## Static permittivity, electronic permittivity and maximum zone-centre phonon frequency without LO shift of selected crystals of two elements

All values below are calculated results, not measurements: static permittivity, electronic permittivity and maximum zone-centre phonon frequency without LO shift of 10 crystals of two elements, obtained with PBEsol using VASP 6.6.1.

| crystal | static relative permittivity | electronic relative permittivity | max. phonon at Γ, no LO shift (cm⁻¹) |
|---|---|---|---|
| CsF (CsCl type) | 19.10 | 2.734 | 85.8 |
| MgC2 (I4/mmm) | 18.91 | 4.615 | 1884.4 |
| Ca3P2 (P-3m1) | 16.76 | 7.865 | 274.6 |
| BaI2 (Pnma) | 11.75 | 4.616 | 109.8 |
| Mg2C3 (Pnnm) | 10.66 | 5.591 | 1744.4 |
| SiC (R3m) | 10.58 | 7.199 | 921.1 |
| ZnS (zinc blende) | 8.97 | 6.064 | 280.5 |
| CsCl (CsCl type) | 8.31 | 2.974 | 93.5 |
| ScF3 (ReO3 type) | 8.12 | 2.254 | 455.9 |
| ScCl3 (P6_3/m) | 6.38 | 3.319 | 352.7 |

The highest maximum zone-centre phonon frequency without LO shift in the table belongs to MgC2 (1884.4 cm⁻¹), the lowest to CsF (85.8 cm⁻¹). There is no discernible trend of electronic permittivity with maximum zone-centre phonon frequency without LO shift among these entries.